Table of density and mean nearest-neighbour distance for crystals that contain germanium

Calculations with PET-OMAD-S+D3(BJ) in UPET 0.3.1 give the density and mean nearest-neighbour distance of the 15 crystals that contain germanium shown in the table. The mean atomic mass column is derived from the formula of each crystal, not calculated.

```json
[
  {"crystal": "Sc2GeTe2Se2 (Imm2)", "mean atomic mass (u)": 82.2, "density (g/cm³)": 5.614, "mean nearest-neighbour distance (Å)": 2.6682},
  {"crystal": "ZnGeAs2 (I-42d)", "mean atomic mass (u)": 72.0, "density (g/cm³)": 5.502, "mean nearest-neighbour distance (Å)": 2.4141},
  {"crystal": "Ru4Si3Ge (R3)", "mean atomic mass (u)": 70.1, "density (g/cm³)": 9.132, "mean nearest-neighbour distance (Å)": 2.3853},
  {"crystal": "GeSeS (Pc)", "mean atomic mass (u)": 61.2, "density (g/cm³)": 4.457, "mean nearest-neighbour distance (Å)": 2.2726},
  {"crystal": "Si2GeS6 (C2)", "mean atomic mass (u)": 35.7, "density (g/cm³)": 2.908, "mean nearest-neighbour distance (Å)": 2.1441},
  {"crystal": "Ge5SnC6 (P31m)", "mean atomic mass (u)": 46.2, "density (g/cm³)": 6.241, "mean nearest-neighbour distance (Å)": 1.9777},
  {"crystal": "Hf3GeO8 (Immm)", "mean atomic mass (u)": 61.3, "density (g/cm³)": 8.867, "mean nearest-neighbour distance (Å)": 1.9652},
  {"crystal": "MgIn2GeO6 (P-6m2)", "mean atomic mass (u)": 42.3, "density (g/cm³)": 6.016, "mean nearest-neighbour distance (Å)": 1.9486},
  {"crystal": "Hf3GeO8 (Pmm2)", "mean atomic mass (u)": 61.3, "density (g/cm³)": 9.627, "mean nearest-neighbour distance (Å)": 1.9406},
  {"crystal": "MgGeN2 (R3m)", "mean atomic mass (u)": 31.2, "density (g/cm³)": 4.426, "mean nearest-neighbour distance (Å)": 1.8672},
  {"crystal": "HfSi2Ge4SnO16 (C2/m)", "mean atomic mass (u)": 37.5, "density (g/cm³)": 6.500, "mean nearest-neighbour distance (Å)": 1.8582},
  {"crystal": "MgGeO3 (P4mm)", "mean atomic mass (u)": 29.0, "density (g/cm³)": 4.343, "mean nearest-neighbour distance (Å)": 1.8515},
  {"crystal": "Si2GePbO8 (Pm)", "mean atomic mass (u)": 38.7, "density (g/cm³)": 6.732, "mean nearest-neighbour distance (Å)": 1.8357},
  {"crystal": "Si3Ge3N8 (P-6)", "mean atomic mass (u)": 29.6, "density (g/cm³)": 4.376, "mean nearest-neighbour distance (Å)": 1.7594},
  {"crystal": "Si3GeO8 (P3)", "mean atomic mass (u)": 23.7, "density (g/cm³)": 2.488, "mean nearest-neighbour distance (Å)": 1.6240}
]
```

A larger mean nearest-neighbour distance mostly goes with a higher mean atomic mass in this table. An exception: Si2GeS6 has a larger mean nearest-neighbour distance than Hf3GeO8 (Pmm2) (2.1441 Å and 1.9406 Å), but the mean atomic mass of Si2GeS6, 35.7 u, is lower than that of Hf3GeO8 (Pmm2), 61.3 u. Likewise, MgGeN2 has a larger mean nearest-neighbour distance than Si2GePbO8, 1.8672 Å against 1.8357 Å, while the mean atomic mass of MgGeN2 is lower than that of Si2GePbO8, 31.2 u against 38.7 u.